Band gaps in crystals that contain selenium

For 18 crystals that contain selenium, band gaps were calculated with PBE+D3, using GPAW 26.7.0. The table gives the results. The crystal structures were relaxed beforehand with PBE. Unlike the other columns, the mean atomic mass needs no calculation. The formula fixes it.

```
crystal     structure  band gap (eV)  mean atomic mass (u)
BeSe         P4_2/mnm           3.93                  44.0
Mg2SeS         Pmc2_1           2.79                  39.9
Ca2Zn2SeS3       P3m1           1.57                  48.3
Mg4Te2SeS          Pm           1.57                  57.9
Mg4TeSeS2        P3m1           1.45                  46.0
KInSe2          I-42d           1.40                  78.0
MgCdSe2          P3m1           1.30                  73.7
ZnCdSe2          P3m1           0.62                  83.9
ZnCdTeSe         Pmm2           0.47                  96.1
Zn2TeSe          P3m1           0.46                  84.3
LiBiSe2          P4mm           0.30                  93.5
LiSbSe2            Cm           0.20                  71.7
HgPSe2           R-3m           0.00                  97.4
CuSe         P6_3/mmc           0.00                  71.3
InCuSe2        Pmn2_1           0.00                  84.1
CdHgTeSe          R3m           0.00                 129.9
CuSe         wurtzite           0.00                  71.3
InCuSe2         I-42d           0.00                  84.1
```

- Mostly, the mean atomic mass is lower in crystals whose band gap is larger.
- ZnCdTeSe and CuSe (P6_3/mmc) go against this. ZnCdTeSe has the larger band gap (0.47 eV against 0.00 eV), yet its mean atomic mass is higher: 96.1 u against 71.3 u.
- Also against the tendency: Zn2TeSe has a larger band gap than CuSe (wurtzite) (0.46 eV and 0.00 eV), while its mean atomic mass is higher (84.3 u and 71.3 u).
- Split the table into the 4 crystals that contain sulfur and the rest. The mean band gap is 1.84 eV in the first group and 0.62 eV in the second.